We calculated the ionisation energy, electron affinity and band gap of 7 films with (001) faces with PBE. The calculations used GPAW 26.7.0. The table gives the results. We used structures relaxed with PBEsol.

| crystal | crystal structure | film | ionisation energy (eV) | electron affinity (eV) | band gap (eV) |
|---|---|---|---|---|---|
| SnO2(001) | rutile | 6.4 Å | 6.908 | 6.0 | 0.90 |
| SiGeO4(001) | P2_1 | 14.1 Å | 8.071 | 5.1 | 2.95 |
| TiO2(001) | P2_1/c | 12.3 Å | 7.593 | 5.0 | 2.57 |
| SnS2(001) | Fd-3m | 10.3 Å | 5.957 | 5.0 | 0.93 |
| TeO2(001) | P4_12_12 | 7.4 Å | 5.731 | 2.4 | 3.34 |
| HfO2(001) | rutile | 11.2 Å | 5.465 | 2.0 | 3.47 |
| KF(001) | rock salt | 21.2 Å | 5.742 | 0.7 | 5.03 |

The band gap ranges from 0.90 eV for SnO2(001) to 5.03 eV for KF(001). Crystals with a larger band gap tend to have a smaller electron affinity. SiGeO4(001) and SnS2(001) go against this trend. The band gap of SiGeO4(001) is larger (2.95 eV against 0.93 eV). Yet its electron affinity is larger: 5.1 eV against 5.0 eV.